Formation energy, longitudinal speed of sound and Young's modulus in crystals that contain tantalum

Calculations with PBEsol in the unnamed code gave the formation energy, longitudinal speed of sound and Young's modulus of 14 crystals that contain tantalum. The table shows the results. The column for mean atomic mass does not come from the calculations. It is taken from the formula.

\begin{tabular}{lrrrr}
\hline
crystal & mean atomic mass (u) & formation energy (eV/atom) & longitudinal speed of sound (km/s) & Young's modulus (GPa) \\
\hline
Sr2TiTaNi2As4 (C222) & 82.11 & -0.78 & 4.109 & 80 \\
TaAg3Pt (Cm) & 139.93 & -0.02 & 4.217 & 165 \\
Sc2TaNbO8 (P2) & 40.98 & -3.21 & 6.798 & 186 \\
ScTaMnCo (P4mm) & 84.94 & -0.23 & 5.297 & 200 \\
TaNb2Mo3 (P4/mmm) & 109.10 & -0.15 & 5.692 & 243 \\
TaAgPt3 (Cm) & 174.81 & -0.43 & 4.457 & 249 \\
TaSiP (P4/nmm) & 80.00 & -0.72 & 6.151 & 281 \\
Cs2TaNbO6 (P4/mmm) & 63.57 & -2.43 & 6.762 & 303 \\
Ta2GaC (R3m) & 110.91 & -0.59 & 5.391 & 320 \\
Ta2Re3 (R-3m) & 184.11 & -0.17 & 5.148 & 392 \\
Ta4CrRu3N4 (I4mm) & 94.59 & -0.71 & 6.308 & 420 \\
HfTa2NbN4 (Pmm2) & 86.17 & -1.37 & 6.806 & 527 \\
Ta3WN4 (P-6m2) & 97.84 & -1.08 & 6.604 & 567 \\
TaNbN2 (Pmm2) & 75.47 & -1.34 & 7.569 & 592 \\
\hline
\end{tabular}

The longitudinal speed of sound tends to fall as the formation energy rises. When the formation energy is higher, the longitudinal speed of sound is mostly lower. An exception is TaNb2Mo3. Its formation energy of -0.15 eV/atom is higher than the -0.78 eV/atom of Sr2TiTaNi2As4. Its longitudinal speed of sound of 5.692 km/s is higher than the 4.109 km/s of Sr2TiTaNi2As4. Of all crystals here, TaNbN2 has the highest longitudinal speed of sound, with 7.569 km/s. At the other end is Sr2TiTaNi2As4, with 4.109 km/s. The mean longitudinal speed of sound is 6.725 km/s for the 5 crystals that contain niobium. It is 5.298 km/s for the remaining ones.

Calculations of this kind cannot tell whether each crystal can be made. Some of them are known only on paper.